Survey of lattice parameter a and density in crystals with the fcc structure

We ran PBEsol calculations in VASP for 6 crystals with the fcc structure. The table gives the resulting lattice parameter a and density for each of them.

\begin{tabular}{lrr}
\hline
crystal & a (Å) & density (g/cm³) \\
\hline
B & 2.86 & 3.1 \\
Mn & 3.46 & 8.8 \\
Nb & 4.17 & 8.5 \\
As & 4.20 & 6.7 \\
Hg & 4.55 & 14.1 \\
Cs & 7.57 & 2.0 \\
\hline
\end{tabular}

Among these crystals, Cs has the largest lattice parameter a, at 7.57 Å, while B has the smallest lattice parameter a, at 2.86 Å. The lattice parameter a does not follow the density in any obvious way here.